## Calculated transverse speed of sound and Young's modulus across crystals that contain rubidium

Here are 9 crystals that contain rubidium with their transverse speed of sound and Young's modulus. None of these numbers were measured. They come from rev-vdW-DF2 calculations run in CP2K.

```
crystal,structure,transverse speed of sound (km/s),Young's modulus (GPa)
CsRbNaScF6,P4/nmm,2.5,62.87
Rb2Ca2BrCl5,Cmmm,2.3,35.59
RbF,rock salt,2.0,38.39
Rb2Ge2I3Cl3,Pmmm,1.8,30.53
CsRbCd2Br6,Fm-3m,1.7,35.16
RbCdBr3,cubic perovskite,1.7,33.68
Rb2Sr2I3Cl3,Pmmm,1.6,21.82
Rb2Te,antifluorite,1.3,15.03
CsRbPdIBr5,Imm2,1.2,18.52
```

In most cases, the crystal with the higher transverse speed of sound also has the higher Young's modulus. Not every crystal fits. Rb2Ge2I3Cl3 has a higher transverse speed of sound than CsRbCd2Br6, 1.8 km/s against 1.7 km/s. Yet its Young's modulus is lower, 30.53 GPa against 35.16 GPa. The transverse speed of sound ranges from 1.2 km/s for CsRbPdIBr5 up to 2.5 km/s for CsRbNaScF6.